With PBE in VASP 6.6.1, the formation energy, volume per atom and net spin moment per atom were calculated for 11 crystals that contain manganese. The table collects the results. No calculation is needed for the mean atomic mass, which follows from the formula alone.

| crystal | formation energy (eV/atom) | volume per atom (Å³) | net moment per atom (μB) | mean atomic mass (u) |
|---|---|---|---|---|
| Mn4Sn2P (I4/mcm) | -0.087 | 15.30 | 1.338 | 70 |
| Mn11Fe12C6 (Fm-3m) | 0.014 | 9.62 | 1.041 | 46 |
| Li2MnFeO4 (I-4m2) | -1.713 | 8.95 | 1.004 | 24 |
| MnFeCo2 (I-4m2) | 0.091 | 10.63 | 0.970 | 57 |
| LaMn4Bi12 (Im-3) | 0.050 | 29.30 | 0.724 | 169 |
| MnCoSb4 (P2/m) | -0.084 | 21.31 | 0.345 | 100 |
| Sr2HfMnO6 (P4/mmm) | -2.796 | 12.86 | 0.302 | 50 |
| Hf2Ti2Mn5Ni3 (P6_3/mmc) | -0.301 | 13.34 | 0.172 | 75 |
| SrMnZnSb2 (Pnma) | -0.382 | 26.88 | 0.000 | 90 |
| Mn5CoRh6C3 (Pmma) | 0.157 | 12.28 | 0.000 | 66 |
| ZrMn4Al8 (I4/mmm) | -0.358 | 14.20 | 0.000 | 41 |

The largest volume per atom in the table belongs to LaMn4Bi12, at 29.30 Å³, and the smallest to Li2MnFeO4, at 8.95 Å³. Across the table, a larger volume per atom is mostly found in crystals whose mean atomic mass is higher. For MnFeCo2 and ZrMn4Al8 the tendency is reversed: mean atomic mass 57 u against 41 u, volume per atom 10.63 Å³ against 14.20 Å³, so MnFeCo2 has the higher mean atomic mass but the smaller volume per atom.